Below are density of states near the Fermi level, formation energy and reflectance at 589 nm for 7 crystals that contain titanium. The values come from PBEsol calculations run in GPAW 26.7.0. Unlike the other columns, the mean atomic mass needs no calculation. The formula fixes it.

<table>
<tr><th>crystal</th><th>structure</th><th>DOS within 0.2 eV of the Fermi level (states/eV per atom)</th><th>formation energy (eV/atom)</th><th>reflectance at 589 nm (%)</th><th>mean atomic mass (u)</th></tr>
<tr><td>TiFeO3</td><td>R-3</td><td>0.395</td><td>−2.2517</td><td>27</td><td>30</td></tr>
<tr><td>Ti2FeNiO6</td><td>R3</td><td>0.654</td><td>−2.1701</td><td>27</td><td>31</td></tr>
<tr><td>Zr2HfTiN2</td><td>Amm2</td><td>0.504</td><td>−1.3736</td><td>46</td><td>73</td></tr>
<tr><td>Zr2TiTaN2</td><td>Amm2</td><td>0.438</td><td>−1.2990</td><td>48</td><td>73</td></tr>
<tr><td>TiAlCu6</td><td>Pmm2</td><td>0.468</td><td>−0.1286</td><td>55</td><td>57</td></tr>
<tr><td>TiAlAg6</td><td>Pmm2</td><td>0.483</td><td>−0.0163</td><td>66</td><td>90</td></tr>
<tr><td>TiSnH6</td><td>Fm-3m</td><td>0.845</td><td>0.3615</td><td>9</td><td>22</td></tr>
</table>

TiAlAg6 has the highest reflectance at 589 nm in the table, 66 %. TiSnH6 has the lowest, 9 %. Reflectance at 589 nm and mean atomic mass tend to rise together. A higher reflectance at 589 nm usually comes with a higher mean atomic mass. Against the trend, TiAlCu6 has a higher reflectance at 589 nm than Zr2HfTiN2, 55 % against 46 %, and a mean atomic mass that is lower, 57 u against 73 u.